What follows is a table of 16 crystals with the zinc-blende structure together with their effective hole mass, minimum direct gap and effective electron mass. The values are not measured but calculated, using GLLB-SC as implemented in GPAW. All structures had first been relaxed with r2SCAN, and the present calculations were carried out on these relaxed structures.

```json
[
  {"crystal": "SnC", "hole mass (mₑ)": 0.121, "minimum direct gap (eV)": 1.116, "electron mass (mₑ)": 0.077},
  {"crystal": "InP", "hole mass (mₑ)": 0.173, "minimum direct gap (eV)": 1.368, "electron mass (mₑ)": 0.077},
  {"crystal": "CdSe", "hole mass (mₑ)": 0.236, "minimum direct gap (eV)": 1.383, "electron mass (mₑ)": 0.093},
  {"crystal": "ZnTe", "hole mass (mₑ)": 0.210, "minimum direct gap (eV)": 1.962, "electron mass (mₑ)": 0.099},
  {"crystal": "CuBr", "hole mass (mₑ)": 0.592, "minimum direct gap (eV)": 2.144, "electron mass (mₑ)": 0.205},
  {"crystal": "CuCl", "hole mass (mₑ)": 1.064, "minimum direct gap (eV)": 2.537, "electron mass (mₑ)": 0.299},
  {"crystal": "CuI", "hole mass (mₑ)": 0.402, "minimum direct gap (eV)": 2.614, "electron mass (mₑ)": 0.174},
  {"crystal": "BSb", "hole mass (mₑ)": 0.202, "minimum direct gap (eV)": 2.807, "electron mass (mₑ)": 0.337},
  {"crystal": "GaP", "hole mass (mₑ)": 0.240, "minimum direct gap (eV)": 2.983, "electron mass (mₑ)": 0.317},
  {"crystal": "AlAs", "hole mass (mₑ)": 0.286, "minimum direct gap (eV)": 3.315, "electron mass (mₑ)": 0.320},
  {"crystal": "BAs", "hole mass (mₑ)": 0.229, "minimum direct gap (eV)": 3.858, "electron mass (mₑ)": 0.292},
  {"crystal": "BP", "hole mass (mₑ)": 0.282, "minimum direct gap (eV)": 4.096, "electron mass (mₑ)": 0.317},
  {"crystal": "AlP", "hole mass (mₑ)": 0.393, "minimum direct gap (eV)": 4.735, "electron mass (mₑ)": 0.332},
  {"crystal": "BeTe", "hole mass (mₑ)": 0.300, "minimum direct gap (eV)": 4.930, "electron mass (mₑ)": 0.362},
  {"crystal": "SiC", "hole mass (mₑ)": 0.508, "minimum direct gap (eV)": 5.610, "electron mass (mₑ)": 0.303},
  {"crystal": "BN", "hole mass (mₑ)": 0.896, "minimum direct gap (eV)": 11.339, "electron mass (mₑ)": 0.390}
]
```

A tendency can be seen between the two properties, in that a larger effective electron mass usually comes with a larger minimum direct gap. A departure from this tendency is seen for BSb and SiC. Of the two, BSb has the larger effective electron mass, 0.337 mₑ compared with 0.303 mₑ, whereas its minimum direct gap, 2.807 eV, is smaller than the 5.610 eV of SiC. The 4 crystals that contain boron have a mean effective electron mass of 0.334 mₑ, whereas the others average 0.222 mₑ.